Crystals that contain oxygen: volume per atom and elastic constant C12

Listed here are 15 crystals that contain oxygen together with their volume per atom and elastic constant C12, each value having been calculated at the optB88-vdW level in SIESTA.

```
crystal           structure  volume per atom (Å³)  C12 (GPa)
Mg3ZnO4                R-3m                 9.744         80
Cd3SnO                Pm-3m                20.893         61
GeO2               P4_2/mnm                 9.938        155
NbAlPb2O6             Fm-3m                12.407        126
CuSnO2                 P4mm                15.410         83
ZnO               rock salt                 9.947        154
SiO2               P4_2/mnm                 8.111        201
HfSO                  P2_13                15.401        109
CdO               rock salt                13.486        103
WMoO4                 P-6m2                11.463        178
CaTaO3     cubic perovskite                12.896         87
Na2O                  Pn-3m                21.183         33
CdO             zinc blende                16.817         98
SnO                  P4/nmm                19.134         77
Mg4SiSnO8             F-43m                10.807        107
```

As a rule, those crystals whose volume per atom is larger have an elastic constant C12 that is lower. Not every pair follows the trend. HfSO, whose volume per atom is larger than that of Mg3ZnO4 (15.401 Å³ versus 9.744 Å³), has an elastic constant C12 of 109 GPa, which is higher than the 80 GPa found for Mg3ZnO4.